Comparing formation energy and minimum direct gap in crystals that contain niobium

The table below collects the formation energy and minimum direct gap for 6 crystals that contain niobium, computed with PBEsol in VASP 6.6.1.

| crystal | structure | formation energy (eV/atom) | minimum direct gap (eV) |
|---|---|---|---|
| Nb3N5 | Cmcm | -1.0251 | 1.001 |
| NbAgSO2 | Ima2 | -1.5084 | 1.073 |
| BaNb2O6 | P4/mmm | -2.9413 | 1.934 |
| Rb4NbGaF12 | P-3m1 | -2.9691 | 3.365 |
| LuNbO4 | I4_1/a | -3.2418 | 3.787 |
| La3NbO7 | Pnma | -3.4175 | 2.979 |

Nothing in the table has a formation energy above that of Nb3N5, -1.0251 eV/atom, or below that of La3NbO7, -3.4175 eV/atom. Most of the time, the crystal with the higher formation energy is the one with the smaller minimum direct gap. Take Rb4NbGaF12 and La3NbO7, though. The formation energy of Rb4NbGaF12 is higher, -2.9691 eV/atom to -3.4175 eV/atom, but its minimum direct gap, at 3.365 eV, is larger than the 2.979 eV of La3NbO7. A pair worth pointing out is BaNb2O6 and Rb4NbGaF12, whose formation energy is nearly equal at -2.9413 eV/atom and -2.9691 eV/atom while their minimum direct gap clearly isn't, at 1.934 eV and 3.365 eV.